## Crystals of space group C2/m that contain nitrogen: calculated volume per atom and density

I calculated the volume per atom and density of 14 crystals of space group C2/m that contain nitrogen with PBE, using CP2K, and collect the results in the table below.

| crystal | volume per atom (Å³) | density (g/cm³) |
|---|---|---|
| TaW5N6 | 10.199 | 16.1 |
| Hf2CN | 12.049 | 13.2 |
| Ta2Mo2CN3 | 10.413 | 12.1 |
| WMo3N2 | 12.308 | 11.2 |
| ZrHfN2 | 11.924 | 10.4 |
| ZrMo5N6 | 10.543 | 8.6 |
| Zr4HfNb2N7 | 11.778 | 8.3 |
| Zr4Nb2N3 | 15.276 | 7.2 |
| Zr3CN2 | 12.577 | 6.9 |
| Sc2InN3 | 12.078 | 5.7 |
| YSc2Ga3N6 | 11.689 | 5.6 |
| YAl3N4 | 10.233 | 4.6 |
| Sc2Al3GaN6 | 9.842 | 4.6 |
| CaMg2AsN | 22.116 | 2.7 |

In this table I find no clear relation between the volume per atom and the density. I obtained densities from the relation ρ = 1.6605 × m/V, where m is the mean atomic mass in u, V is the volume per atom in Å³, and ρ is in g/cm³. Although the volume per atom is almost equal for TaW5N6 (10.199 Å³) and YAl3N4 (10.233 Å³), the density is 16.1 g/cm³ for the former and 4.6 g/cm³ for the latter. Of the crystals in the table, CaMg2AsN has the largest volume per atom, 22.116 Å³, and Sc2Al3GaN6 has the smallest, 9.842 Å³.